Table of outward shift of the neighbours and defect formation energy for point defects in crystals that contain aluminium

This table covers 11 point defects in crystals that contain aluminium. For each one it gives the outward shift of the neighbours and defect formation energy. We calculated these with PET-OMat-S+D3(BJ), using UPET.

| crystal | crystal structure | defect | mean outward shift of neighbours (Å) | defect formation energy (eV) |
|---|---|---|---|---|
| Al4SbP3 | Amm2 | Sb-on-Al antisite (next to 2 P and 2 Sb), cell of 32 atoms | 0.21 | 2.1 |
| AlGaIn2O6 | P-6m2 | In-on-Ga antisite, cell of 40 atoms | 0.12 | 1.3 |
| Sc3Al2N5 | R-3m | N vacancy (site 1 of 3), cell of 39 atoms | 0.05 | 4.0 |
| ScAlInN3 | P3m1 | N vacancy (next to 3 In and 3 Sc), cell of 23 atoms | −0.01 | 2.7 |
| GaAl3N4 | P-43m | N vacancy, cell of 31 atoms | −0.02 | 4.1 |
| AlGaO3 | R3c | Al-on-Ga antisite, cell of 40 atoms | −0.06 | −3.0 |
| Al2InSb3 | Imm2 | Al-on-In antisite, cell of 30 atoms | −0.13 | 0.0 |
| Al4Ga2As3P3 | Pm | Al vacancy (site 2 of 4), cell of 23 atoms | −0.17 | 4.0 |
| Al4AsP3 | Cm | P vacancy (site 3 of 3), cell of 31 atoms | −0.18 | 3.8 |
| Al5InN6 | P3m1 | Al-on-In antisite, cell of 48 atoms | −0.19 | −3.8 |
| Al4In3As7 | R3m | As vacancy (site 4 of 7), cell of 41 atoms | −0.21 | 3.3 |

The outward shift of the neighbours is largest for the Sb-on-Al antisite in Al4SbP3, at 0.21 Å. It is smallest for the As vacancy in Al4In3As7, at −0.21 Å. In this table, the defect formation energy and the outward shift of the neighbours do not seem to be related. 3 crystals in the table contain arsenic. Their mean outward shift of the neighbours is −0.19 Å. The other crystals have a mean outward shift of the neighbours of 0.00 Å. The defects carry no charge. Their energies count atoms as exchanged with the pure elements.